### Point defects in crystals that contain nickel: change in volume per atom, density of states near the Fermi level, distance to the site's neighbours and maximum atomic spin moment

So far, 12 point defects in crystals that contain nickel have been calculated with PBEsol in VASP, and their change in volume per atom, density of states near the Fermi level, distance to the site's neighbours and maximum atomic spin moment are listed in the table.

| crystal | crystal structure | defect | change in volume (%) | DOS within 0.4 eV of the Fermi level (states/eV per atom) | mean distance to neighbours (Å) | max. spin moment of an atom (μB) |
|---|---|---|---|---|---|---|
| TbYNi4 | F-43m | 25% Ag | 10.1 | 1.465 | 2.57 | 5.7 |
| NiPd | R-3m | 12.5% Co | 0.0 | 1.426 | 2.62 | 2.0 |
| Fe2Ni | CdI2 type | Co-doped, cell of 27 atoms | 0.1 | 1.264 | 2.42 | 2.4 |
| MnFe2Ni5 | Cmmm | 12.5% Al | 0.4 | 0.994 | 2.50 | 2.8 |
| Fe2Ni3Pt3 | P4mm | 8.33% Au | 1.8 | 0.987 | 2.64 | 3.0 |
| Co3Ni3Sb2 | P4mm | 8.33% Cu | 0.4 | 0.866 | 2.60 | 0.7 |
| Fe5Co4Ni | P4/mmm | 20% Cu | -0.3 | 0.857 | 2.45 | 2.7 |
| CoNi2Cu3 | P3m1 | 12.5% Ga | 1.3 | 0.802 | 2.51 | 1.6 |
| FeNi | P4/mmm | 25% Pt, +0.75% biaxial strain in the (001) plane | 4.7 | 0.799 | 2.53 | 2.6 |
| Li2InNi | F-43m | 12.5% Co | -0.2 | 0.489 | 2.64 | 0.1 |
| FeNiB2 | Amm2 | Ag-doped, cell of 24 atoms | 3.8 | 0.454 | 2.26 | 1.1 |
| Co3NiSi8 | Pm-3m | Mn-doped, cell of 24 atoms | 0.8 | 0.368 | 2.31 | 0.5 |

At 5.7 μB, the maximum atomic spin moment of TbYNi4 with 25% Ag is the largest in the set, while Li2InNi with 12.5% Co comes lowest with 0.1 μB. In general, the density of states near the Fermi level is higher where the maximum atomic spin moment is larger, with some exceptions. For Fe2Ni3Pt3 with 8.33% Au and NiPd with 12.5% Co, things go the other way: Fe2Ni3Pt3 with 8.33% Au leads in maximum atomic spin moment with 3.0 μB against 2.0 μB, but its density of states near the Fermi level is lower, at 0.987 states/eV per atom compared with 1.426 states/eV per atom. In the comparison of FeNi with 25% Pt with Co3Ni3Sb2 with 8.33% Cu, we found a further exception. Here FeNi with 25% Pt has the larger maximum atomic spin moment (2.6 μB versus 0.7 μB for Co3Ni3Sb2 with 8.33% Cu), and still its density of states near the Fermi level is lower (0.799 states/eV per atom versus 0.866 states/eV per atom).